# Calculated mean nearest-neighbour distance and electron affinity of films with (11-20) faces

Below are 13 films with (11-20) faces. Their mean nearest-neighbour distance and electron affinity were calculated using PBEsol as implemented in the unnamed code.

<table>
<tr><th>crystal</th><th>crystal structure</th><th>film</th><th>mean nearest-neighbour distance (Å)</th><th>electron affinity (eV)</th></tr>
<tr><td>Al2TeC(11-20)</td><td>R3m</td><td>5.4 Å</td><td>2.091</td><td>4.25</td></tr>
<tr><td>SiGe2Pb(11-20)</td><td>P3m1</td><td>10.4 Å</td><td>2.477</td><td>4.41</td></tr>
<tr><td>TiAlBi2O6(11-20)</td><td>R-3</td><td>5.5 Å</td><td>1.888</td><td>3.50</td></tr>
<tr><td>ZnSe(11-20)</td><td>R3m</td><td>6.0 Å</td><td>2.385</td><td>3.63</td></tr>
<tr><td>K2PtC2(11-20)</td><td>P-3m1</td><td>12.7 Å</td><td>2.042</td><td>2.27</td></tr>
<tr><td>GaIn2P3(11-20)</td><td>P3m1</td><td>10.1 Å</td><td>2.432</td><td>4.24</td></tr>
<tr><td>Si9C(11-20)</td><td>R3m</td><td>3.7 Å</td><td>2.137</td><td>4.56</td></tr>
<tr><td>Al2GaP3(11-20)</td><td>P3m1</td><td>7.7 Å</td><td>2.333</td><td>4.41</td></tr>
<tr><td>BaRu2O6(11-20)</td><td>P-31m</td><td>5.3 Å</td><td>1.894</td><td>4.69</td></tr>
<tr><td>Mg3ZnO4(11-20)</td><td>R-3m</td><td>7.5 Å</td><td>2.033</td><td>3.28</td></tr>
<tr><td>MgCd3Te4(11-20)</td><td>R3m</td><td>11.5 Å</td><td>2.766</td><td>3.84</td></tr>
<tr><td>Al2In3As5(11-20)</td><td>R3m</td><td>8.4 Å</td><td>2.527</td><td>4.03</td></tr>
<tr><td>MgO(11-20)</td><td>P6_3/mmc</td><td>7.0 Å</td><td>1.983</td><td>2.30</td></tr>
</table>

In this table there is no clear relation between mean nearest-neighbour distance and electron affinity. The mean nearest-neighbour distance hardly separates TiAlBi2O6(11-20) (1.888 Å) from BaRu2O6(11-20) (1.894 Å), yet their electron affinities are 3.50 eV and 4.69 eV.